# Computed surface energy and mean nearest-neighbour distance for a set of films that contain zirconium

The table below collects the surface energy and mean nearest-neighbour distance of 16 films that contain zirconium, all of which were calculated with SevenNet-0 in SevenNet.

| crystal | crystal structure | film | surface energy (J/m²) | mean nearest-neighbour distance (Å) |
|---|---|---|---|---|
| ZrTiO4(100) | I-4m2 | 7.8 Å | 0.58 | 1.930 |
| CaZrSb2(11-20) | R-3m | 6.3 Å | 0.76 | 2.941 |
| ZrMoN2(11-20) | P-6m2 | 3.7 Å | 0.96 | 2.060 |
| CaZrO3(100) | Pnma | 5.8 Å | 1.00 | 2.069 |
| ZrO2(100) | Pca2_1 | 10.5 Å | 1.02 | 2.040 |
| ZrN(001) | rock salt | 20.5 Å | 1.10 | 2.254 |
| ZrP2(010) | Pnma | 5.3 Å | 1.12 | 2.383 |
| ZrHf2CN2(110) | I4mm | 6.8 Å | 1.42 | 2.248 |
| ZrTa2C3(010) | Immm | 9.1 Å | 1.59 | 2.201 |
| ZrC(001) | rock salt | 14.0 Å | 1.68 | 2.312 |
| ZrSiC2(11-20) | R3m | 6.6 Å | 1.72 | 1.923 |
| Zr2Cu(001) | I4/mmm | 11.0 Å | 1.80 | 2.839 |
| ZrHfN2(010) | C2/m | 6.3 Å | 2.02 | 2.165 |
| ZrSi(001) | Pnma | 5.3 Å | 2.04 | 2.582 |
| Zr2CN(100) | P4/nmm | 6.5 Å | 2.48 | 2.197 |
| Zr4CN3(010) | C2/m | 4.9 Å | 2.53 | 2.233 |

In this table, the surface energy and the mean nearest-neighbour distance do not appear to be related in any clear way. The largest mean nearest-neighbour distance in the table is found for CaZrSb2(11-20), namely 2.941 Å, and the smallest for ZrSiC2(11-20), namely 1.923 Å.